### Films that contain tungsten: density of states near the Fermi level and work function

The table lists the density of states near the Fermi level and work function of 9 films that contain tungsten, calculated with AM05 in SIESTA 5.4.2. All structures used here had previously been relaxed with PBE.

```
crystal	crystal structure	film	DOS within 0.2 eV of the Fermi level (states/eV per atom)	work function (eV)
Co3W(0001)	P6_3/mmc	4.1 Å	1.153	4.74
Ta2ReW2Mo(010)	–	14 Å, Re at the surface	0.570	4.46
HfCo2WSi2(010)	Pmc2_1	21.2 Å	0.602	3.45
WMoSi4(010)	Cmmm	11.8 Å	0.422	4.36
TaWMo(010)	–	14 Å, Mo at the surface	0.640	4.35
Ta2RuW2Mo(010)	–	14 Å, Ru at the surface	0.648	4.25
TiTa2W2Mo(010)	–	14 Å, Ti at the surface	1.114	4.23
WSi2(101)	I4/mmm	6.0 Å	0.652	4.89
WMo(001)	P2_1/m	20.7 Å	0.619	3.70
```

No clear relation between the work function and the density of states near the Fermi level can be seen in this table.